# Calculated gap between filled and empty levels, change in volume per atom and distance to the site's neighbours for selenium-doped crystals

What follows is a table of gap between filled and empty levels, change in volume per atom and distance to the site's neighbours for 10 selenium-doped crystals, all of it calculated with r2SCAN+D3(BJ)-ATM in the unnamed plane-wave code.

```
crystal       crystal structure                      defect  gap between filled and empty levels (eV)  change in volume (%)  mean distance to neighbours (Å)
Bi3Te2S                   P-3m1  Se-doped, cell of 48 atoms                                     0.021                  -0.6                            2.889
In6As5P                    P3m1  Se-doped, cell of 48 atoms                                     0.000                   0.9                            2.744
Ga6In2Sb3As5               P3m1  Se-doped, cell of 48 atoms                                     0.000                  -0.6                            2.651
AlCdBiTe                    R3m  Se-doped, cell of 28 atoms                                     0.461                  -1.4                            2.637
ZnCdHgS3                     Cm  Se-doped, cell of 36 atoms                                     1.085                   0.7                            2.615
Ga5As4P                      Cm  Se-doped, cell of 50 atoms                                     0.000                   1.1                            2.547
WMoS4                        Cm  Se-doped, cell of 36 atoms                                     1.071                   0.7                            2.526
ZnS                      P6_3mc  Se-doped, cell of 48 atoms                                     2.695                   0.6                            2.410
SrTiO3                   I4/mcm  Se-doped, cell of 40 atoms                                     1.918                   5.1                            2.335
KClO3                    P2_1/m  Se-doped, cell of 40 atoms                                     1.265                   1.1                            1.655
```

Se-doped Bi3Te2S has the largest distance to the site's neighbours here (2.889 Å), while Se-doped KClO3 sits at the other end with 1.655 Å. As a rule of thumb, the distance to the site's neighbours and the gap between filled and empty levels pull in opposite directions here: where the distance to the site's neighbours is larger, the gap between filled and empty levels tends to be smaller. The rule does not hold for Se-doped Bi3Te2S compared with Se-doped Ga6In2Sb3As5. Its distance to the site's neighbours is larger (2.889 Å versus 2.651 Å), but its gap between filled and empty levels is larger (0.021 eV versus 0.000 eV). Se-doped AlCdBiTe and Se-doped Ga5As4P also go against the trend. With 2.637 Å, the distance to the site's neighbours of Se-doped AlCdBiTe is larger than the 2.547 Å of Se-doped Ga5As4P, but its gap between filled and empty levels is larger, at 0.461 eV compared with 0.000 eV. I find Se-doped Ga6In2Sb3As5 and Se-doped ZnCdHgS3 close in distance to the site's neighbours (2.651 Å and 2.615 Å) but well apart in gap between filled and empty levels (0.000 eV and 1.085 eV).